## Crystals of space group P6_3/mmc that contain carbon and their calculated volume per atom, maximum zone-centre phonon frequency without LO shift and minimum optical phonon frequency

Listed here are 9 crystals of space group P6_3/mmc that contain carbon together with their volume per atom, maximum zone-centre phonon frequency without LO shift and minimum optical phonon frequency, which were computed with PBE using VASP. The column of mean atomic masses is taken from the formulas and does not come from the calculations.

| crystal | volume per atom (Å³) | max. phonon at Γ, no LO shift (cm⁻¹) | min. optical phonon at Γ (cm⁻¹) | mean atomic mass (u) |
|---|---|---|---|---|
| C | 5.709 | 1295.43 | 526 | 12.0 |
| VC | 10.582 | 722.01 | 323 | 31.5 |
| TaC | 13.209 | 695.72 | 171 | 96.5 |
| LiBC | 7.658 | 1164.95 | 171 | 9.9 |
| AlC | 11.570 | 652.74 | 145 | 19.5 |
| Ti2AlC | 13.989 | 641.10 | 96 | 33.7 |
| Hf2SnC | 17.506 | 579.06 | 51 | 121.9 |
| K2CO3 | 17.246 | 1371.86 | 44 | 23.0 |
| LiGaC | 12.587 | 636.33 | -44 | 29.6 |

In general, a larger volume per atom goes along with a lower minimum optical phonon frequency in this set. Ti2AlC and LiGaC go against this: Ti2AlC has the larger volume per atom of the two (13.989 Å³ against 12.587 Å³), yet its minimum optical phonon frequency is higher (96 cm⁻¹ against -44 cm⁻¹).

Negative values in the frequency column denote imaginary phonon modes. A structure with such a mode is not stable in the arrangement tabulated.